### Calculated band gap, mean nearest-neighbour distance and density for crystals that contain oxygen

For 13 crystals that contain oxygen, the band gap, mean nearest-neighbour distance and density were calculated with LDA, using VASP 6.6.1. The results are collected in the table that follows.

| crystal | structure | band gap (eV) | mean nearest-neighbour distance (Å) | density (g/cm³) |
|---|---|---|---|---|
| MnAuC2O6 | R-3 | 0.00 | 1.469 | 6.053 |
| TiSiN2O | P2_1 | 2.48 | 1.704 | 2.877 |
| Ba3VGa3Si2O14 | P321 | 1.94 | 1.839 | 5.128 |
| LuTaO4 | Cmc2_1 | 3.43 | 1.981 | 9.186 |
| Li2TaSbO6 | C2/m | 3.28 | 1.990 | 5.984 |
| V2CO | R-3m | 0.00 | 2.018 | 6.137 |
| InBiO4 | Cmcm | 0.00 | 2.022 | 7.292 |
| SnO2 | P4_2/nmc | 1.08 | 2.026 | 7.517 |
| ZrHfO4 | C2/c | 4.14 | 2.051 | 8.651 |
| LaScO3 | P3m1 | 3.52 | 2.165 | 5.850 |
| Ba2TaBiO6 | I4/m | 2.52 | 2.167 | 8.259 |
| Ba3TiO5 | I4/mcm | 2.52 | 2.204 | 5.907 |
| CeO2 | I4_1/amd | 1.72 | 2.209 | 5.491 |

The density does not appear to follow the band gap in any recognisable way here. Of all the entries, LuTaO4 shows the highest density and TiSiN2O the lowest: 9.186 g/cm³ against 2.877 g/cm³.